Below are the work function and density of states near the Fermi level of 10 films with (110) faces. All values come from calculations with WC in GPAW. The geometry of each crystal was taken from a previous relaxation with PBE.

```
crystal,crystal structure,film,work function (eV),DOS within 0.2 eV of the Fermi level (states/eV per atom)
Mg2Zn(110),C2/c,8.6 Å,3.5,0.48
HfC(110),rock salt,9.9 Å,3.6,0.31
Ti5Al3Ge2(110),–,"10 Å, Ge at the surface",3.7,0.81
TiC(110),rock salt,12.3 Å,3.9,0.36
TiAl(110),–,"10 Å, Al at the surface",4.1,0.91
MoSiGe(110),I4mm,6.9 Å,4.3,0.74
GePb(110),zinc blende,6.8 Å,4.6,0.43
GaCo(110),CsCl type,16.3 Å,4.9,0.61
RuSi(110),CsCl type,12.5 Å,5.0,0.32
FeN(110),zinc blende,10.5 Å,5.1,0.70
```

The work function ranges from 3.5 eV for Mg2Zn(110) to 5.1 eV for FeN(110). The work function does not rise or fall with the density of states near the Fermi level in any consistent manner here. The 3 crystals that contain titanium have a mean work function of 3.9 eV. For the others, the mean is 4.4 eV.